PBE calculations with FLEUR were performed for 13 crystals that contain zinc, and the resulting densities of states near the Fermi level are given in the table. Prior to these calculations, all structures were relaxed with PBEsol. The values of the mean atomic mass are derived from the composition alone and are not results of the calculations.

<table>
<tr><th>crystal</th><th>structure</th><th>DOS within 0.2 eV of the Fermi level (states/eV per atom)</th><th>mean atomic mass (u)</th></tr>
<tr><td>YZnNi4</td><td>Cmmm</td><td>0.663</td><td>64.8</td></tr>
<tr><td>BaHfZn2</td><td>P4/mmm</td><td>0.627</td><td>111.6</td></tr>
<tr><td>Mn3Zn4Fe</td><td>P4/mmm</td><td>0.622</td><td>60.3</td></tr>
<tr><td>Mn4Zn5Ni</td><td>Cmmm</td><td>0.573</td><td>60.5</td></tr>
<tr><td>ZnAlCo</td><td>half-Heusler</td><td>0.546</td><td>50.4</td></tr>
<tr><td>ZnAgPt2</td><td>P4/mmm</td><td>0.488</td><td>140.9</td></tr>
<tr><td>Zn2Ga2C3</td><td>R3m</td><td>0.478</td><td>43.7</td></tr>
<tr><td>SrZrZn4Sb4</td><td>P2/m</td><td>0.452</td><td>92.7</td></tr>
<tr><td>Li6ZnCd</td><td>R-3m</td><td>0.449</td><td>27.4</td></tr>
<tr><td>ZnTlGe</td><td>P6_3mc</td><td>0.418</td><td>114.1</td></tr>
<tr><td>ZnCu6</td><td>R-3m</td><td>0.283</td><td>63.8</td></tr>
<tr><td>LiYZnP2</td><td>Pmmm</td><td>0.220</td><td>44.6</td></tr>
<tr><td>Hf2ZnCuSi4</td><td>P-4m2</td><td>0.145</td><td>74.8</td></tr>
</table>

The densities of states near the Fermi level range from 0.145 states/eV per atom for Hf2ZnCuSi4 to 0.663 states/eV per atom for YZnNi4. The density of states near the Fermi level and the mean atomic mass of the listed crystals do not appear to be correlated in any clear way. Although the densities of states near the Fermi level of BaHfZn2 and Mn3Zn4Fe are almost equal, at 0.627 states/eV per atom and 0.622 states/eV per atom, their mean atomic masses differ markedly, at 111.6 u and 60.3 u.

It is not shown by such calculations that all of these crystals can be produced, and several are known only from theory.